The table lists the formation energy and basal-plane product of resistivity and mean free path of 11 crystals that contain ruthenium. All values were calculated with PBE in VASP.

<table>
<tr><th>crystal</th><th>formation energy (eV/atom)</th><th>basal-plane product of resistivity and mean free path (×10⁻¹⁶ Ω m²)</th></tr>
<tr><td>Co3NiRu (I4mm)</td><td>0.197</td><td>5.99</td></tr>
<tr><td>NiCu3Ru (I4mm)</td><td>0.160</td><td>5.77</td></tr>
<tr><td>NiRu2Mo (P-6m2)</td><td>0.117</td><td>5.56</td></tr>
<tr><td>Co2IrRu (P4/mmm)</td><td>0.089</td><td>4.64</td></tr>
<tr><td>NiIrRu2 (P3m1)</td><td>0.017</td><td>5.80</td></tr>
<tr><td>Ru2Ge3 (I4/mmm)</td><td>-0.036</td><td>10.37</td></tr>
<tr><td>TiCuRuW (P4mm)</td><td>-0.086</td><td>13.26</td></tr>
<tr><td>TaCo2Ru (P4/mmm)</td><td>-0.210</td><td>7.35</td></tr>
<tr><td>Al2Ni2PtRu (P4mm)</td><td>-0.424</td><td>9.87</td></tr>
<tr><td>Ti2AlRu (P4/mmm)</td><td>-0.497</td><td>9.66</td></tr>
<tr><td>HfTiRuN3 (P3m1)</td><td>-0.965</td><td>12.85</td></tr>
</table>

- The basal-plane product of resistivity and mean free path ranges from 4.64 ×10⁻¹⁶ Ω m² for Co2IrRu to 13.26 ×10⁻¹⁶ Ω m² for TiCuRuW.
- As a rule, the formation energy is lower where the basal-plane product of resistivity and mean free path is larger. The rule is not strict.
- Compare Co3NiRu and Co2IrRu. The basal-plane product of resistivity and mean free path of Co3NiRu is larger: 5.99 ×10⁻¹⁶ Ω m² against 4.64 ×10⁻¹⁶ Ω m². But its formation energy is higher: 0.197 eV/atom against 0.089 eV/atom.